We consider 13 crystals that contain lithium. Their effective electron mass and band gap were computed in Quantum ESPRESSO at the PBEsol level and are listed below. The geometries were not relaxed with the same method. They had been relaxed with PBE in advance. Unlike the other columns, the mean atomic mass requires no calculation. The formula determines it.

| crystal | structure | electron mass (mₑ) | mean atomic mass (u) | band gap (eV) |
|---|---|---|---|---|
| LiInTe2 | I4/mcm | 0.2 | 94.2 | 0.40 |
| LiCuS | P6_3/mmc | 0.1 | 34.2 | 0.71 |
| LiBiTe2 | R-3m | 0.1 | 117.8 | 1.02 |
| LiTa2AuO6 | R3 | 0.8 | 66.2 | 1.41 |
| Li3LaSeC | P3m1 | 0.7 | 41.8 | 1.61 |
| Li2TaNbO6 | P4/m | 0.4 | 38.4 | 1.99 |
| LiIO4 | I4_1/a | 0.6 | 33.0 | 2.04 |
| Li2CdSiO4 | C222_1 | 0.5 | 27.3 | 2.78 |
| Li2TaPO6 | R3 | 1.2 | 32.2 | 3.32 |
| Na2LiC3N3O3 | Cm | 0.7 | 14.9 | 4.45 |
| NaLi2C3N3O3 | Cm | 0.7 | 13.6 | 4.56 |
| LiCNO | R3m | 0.7 | 12.2 | 4.66 |
| NaLi2F3 | I4/mmm | 0.7 | 15.6 | 7.16 |

The band gap reaches its maximum for NaLi2F3 and its minimum for LiInTe2. The two values are 7.16 eV and 0.40 eV. Crystals with a larger band gap tend to have a lower mean atomic mass. The rule is not strict. Compare LiTa2AuO6 and LiCuS. The band gap of LiTa2AuO6 is larger, at 1.41 eV against 0.71 eV. Yet its mean atomic mass is higher: 66.2 u against 34.2 u. On average, the band gap is 5.39 eV for the 3 crystals that contain sodium, and 1.99 eV for the rest.